### Summary of minimum direct gaps across crystals that contain sulfur

Calculated minimum direct gaps for 11 crystals that contain sulfur are tabulated here. Method: HSE06@PBE, program: GPAW 26.7.0. Geometries come from an earlier relaxation with rev-vdW-DF2. Only the mean atomic mass is not computed here. It is derived from the formula.

| crystal | structure | minimum direct gap (eV) | mean atomic mass (u) |
|---|---|---|---|
| Ge3SnSe2S2 | Imm2 | 0.69 | 69.8 |
| BiSbTe2S | Cm | 0.87 | 123.6 |
| Pb2SO | P-4m2 | 1.11 | 115.6 |
| WMoTe3S | Pmc2_1 | 1.27 | 115.8 |
| PbSnS2 | Pmc2_1 | 1.45 | 97.5 |
| WMo3S8 | Pmm2 | 1.96 | 60.7 |
| W2SeS3 | Pm | 2.05 | 90.5 |
| BiSCl | P6_3mc | 2.28 | 92.2 |
| ZrSeS | P3m1 | 2.33 | 67.4 |
| ZrSnS4 | P-3m1 | 2.50 | 56.4 |
| GaBS2 | P-6m2 | 3.46 | 36.2 |

Crystals with a higher mean atomic mass mostly have a smaller minimum direct gap. WMoTe3S and Ge3SnSe2S2 run against this: WMoTe3S has the higher mean atomic mass (115.8 u against 69.8 u), yet its minimum direct gap is larger, 1.27 eV against 0.69 eV. The minimum direct gap spans 0.69 eV (Ge3SnSe2S2) to 3.46 eV (GaBS2).